### Calculated densities of states near the Fermi level of crystals of four elements

Below are 11 crystals of four elements with their densities of states near the Fermi level, as calculated in GPAW with r2SCAN. These calculations start from structures that had already been relaxed with PBEsol. The mean atomic mass is simply derived from the formula, so it does not depend on the calculations.

```
crystal       structure  mean atomic mass (u)  DOS within 0.2 eV of the Fermi level (states/eV per atom)
ZrHfWC3            P3m1                  81.6                                                      0.227
GaBiAsP            Pmm2                  96.1                                                      0.239
TiVMnRu            P4mm                  63.7                                                      0.254
Al2Cu2Ag2Au3       P3m1                 109.7                                                      0.266
NiIrSiGe         Pmc2_1                  87.9                                                      0.312
TiMoSi2Ge2           C2                  57.5                                                      0.402
TaNbMoP3            P-6                  77.1                                                      0.414
InBSbAs            Pmm2                  80.6                                                      0.436
Ca3VAs2C          P-6m2                  47.6                                                      0.489
Li2ZrMoO4         P-6m2                  33.1                                                      0.611
KVAg2F6           Fm-3m                  42.0                                                      0.808
```

On the whole, the mean atomic mass and the density of states near the Fermi level move in opposite directions: a higher mean atomic mass tends to come with a lower density of states near the Fermi level. Al2Cu2Ag2Au3 and ZrHfWC3 go the other way. Although the mean atomic mass of Al2Cu2Ag2Au3 (109.7 u) is higher than that of ZrHfWC3 (81.6 u), the density of states near the Fermi level of Al2Cu2Ag2Au3 (0.266 states/eV per atom) is higher than that of ZrHfWC3 (0.227 states/eV per atom). KVAg2F6 comes out with the highest density of states near the Fermi level, at 0.808 states/eV per atom, while ZrHfWC3 has the lowest density of states near the Fermi level, at 0.227 states/eV per atom.